Computed elastic constant C13, elastic constant C12, transverse speed of sound and Poisson's ratio of crystals of four elements

Here are 9 crystals of four elements. For each one we give the elastic constant C13, elastic constant C12, transverse speed of sound and Poisson's ratio, calculated with SevenNet-l3i5 in SevenNet.

```
crystal             C13 (GPa)  C12 (GPa)  transverse speed of sound (km/s)  Poisson's ratio
MgBePb2As4 (I-4)         45.3       42.0                               1.4            0.390
KLaHf2O6 (P4/mmm)        97.6       72.3                               3.4            0.274
Ba2YNbO6 (P4/mmm)        59.3       74.3                               3.5            0.265
Hf3Nb3Al2C4 (P3m1)      116.3      122.2                               3.1            0.294
Ca2TiNbO6 (P4/mmm)       96.4      159.3                               4.2            0.316
Al3CoNiPt (P4mm)        172.2      163.9                               2.1            0.401
MnCoNi3Pt3 (P-4m2)      179.7      174.3                               2.5            0.323
Al3NiPtIr (P4mm)        183.2      181.6                               1.6            0.432
MnFeNi3Pt3 (P4mm)       229.7      247.4                               2.3            0.379
```

Compare the elastic constant C12 with the elastic constant C13. On the whole, a higher elastic constant C12 comes with a higher elastic constant C13. Compare Ba2YNbO6 with KLaHf2O6. The elastic constant C12 is 74.3 GPa for Ba2YNbO6 and 72.3 GPa for KLaHf2O6. By the tendency, you would expect the opposite of what we find: the elastic constant C13 of Ba2YNbO6 is lower, 59.3 GPa against 97.6 GPa. Of all crystals here, MnFeNi3Pt3 has the highest elastic constant C12: 247.4 GPa. MgBePb2As4 has the lowest elastic constant C12: 42.0 GPa. Among the crystals that contain platinum, 4 in all, the mean elastic constant C12 is 191.8 GPa. Among the others it is 94.0 GPa. Calculations like these do not tell us whether all of these crystals can be made. Some exist only on paper.